The table below lists the transverse speed of sound, shear modulus and mean nearest-neighbour distance of 8 crystals of three elements, all calculated with PBEsol in the unnamed code.

```
crystal	structure	transverse speed of sound (km/s)	shear modulus (GPa)	mean nearest-neighbour distance (Å)
ZnSiO3	Imm2	4.2	92.76	1.8308
Sc2PC2	I4/mmm	5.4	111.75	1.9286
Ti7NbC4	R3m	3.8	72.11	2.0907
LuCo4P2	P4_2/mnm	3.4	111.95	2.3043
Al2AsP	Pmn2_1	3.7	42.57	2.3889
PdIrGe2	Pmc2_1	2.6	77.87	2.4659
Ni2Pt2W	C2/m	2.6	114.27	2.5858
MgZn5Te6	P-31m	1.3	10.50	2.8437
```

- The transverse speed of sound and the mean nearest-neighbour distance run roughly against each other: a higher transverse speed of sound usually comes with a smaller mean nearest-neighbour distance.
- The trend does not hold for Sc2PC2 and ZnSiO3. With 5.4 km/s, Sc2PC2 has the higher transverse speed of sound (against 4.2 km/s for ZnSiO3), but its mean nearest-neighbour distance is larger: 1.9286 Å against 1.8308 Å.
- Of the crystals listed, MgZn5Te6 has the largest mean nearest-neighbour distance, 2.8437 Å, and ZnSiO3 the smallest, 1.8308 Å.